Below are band gap and minimum optical phonon frequency of 8 crystals of space group R-3m. None of the values is measured. They were computed in SIESTA with PBEsol. Mean atomic mass comes from the chemical formula, not from the calculations.

```
crystal,band gap (eV),mean atomic mass (u),min. optical phonon at Γ (cm⁻¹)
BaSrF4,6.699,50.2,80.8
LiAlO2,6.165,16.5,275.7
LiGaO2,3.806,27.2,217.4
LiInO2,2.200,38.4,173.1
In,0.000,114.8,14.1
NiCu4,0.000,62.6,75.8
TlSbS2,0.000,97.6,54.9
YScN2,0.000,40.5,173.2
```

No crystal here exceeds LiAlO2 in minimum optical phonon frequency, at 275.7 cm⁻¹. None falls below In, at 14.1 cm⁻¹. The minimum optical phonon frequency and the mean atomic mass tend to move in opposite directions. Crystals with a higher minimum optical phonon frequency mostly have a lower mean atomic mass. Not every pair fits. For YScN2, the minimum optical phonon frequency is 173.2 cm⁻¹, higher than the 173.1 cm⁻¹ of LiInO2. Its mean atomic mass of 40.5 u is higher than the 38.4 u of LiInO2. A mean minimum optical phonon frequency of 222.1 cm⁻¹ holds for the 3 crystals that contain oxygen. The remaining ones average 79.8 cm⁻¹. PBEsol usually underestimates band gaps relative to measurement.